The table lists the electron–phonon coupling constant and mean nearest-neighbour distance of 7 crystals that contain rhodium. All values were calculated with PBEsol in the unnamed plane-wave code.

```
crystal,electron–phonon coupling λ,mean nearest-neighbour distance (Å)
Al3RhRu2 (P4/mmm),0.31,2.57
Al3RhIr2 (P4/mmm),0.14,2.58
Al3Ni2Rh (P4/mmm),0.25,2.50
PtRh3 (Cu3Au type),0.39,2.70
TaRh (P4/mmm),0.64,2.77
RhSn2 (fluorite),0.44,2.74
AuRh (P4/nmm),0.35,2.68
```

The largest electron–phonon coupling constant belongs to TaRh, with 0.64. The smallest electron–phonon coupling constant belongs to Al3RhIr2, with 0.14. The electron–phonon coupling constant and the mean nearest-neighbour distance tend to rise together. A crystal with a larger electron–phonon coupling constant usually has a larger mean nearest-neighbour distance too. Compare Al3RhRu2 with Al3RhIr2. The electron–phonon coupling constant is larger for Al3RhRu2 (0.31) than for Al3RhIr2 (0.14). But the mean nearest-neighbour distance of Al3RhRu2 (2.57 Å) is smaller than that of Al3RhIr2 (2.58 Å). The mean electron–phonon coupling constant is 0.23 for the 3 crystals that contain aluminium. It is 0.46 for the other crystals.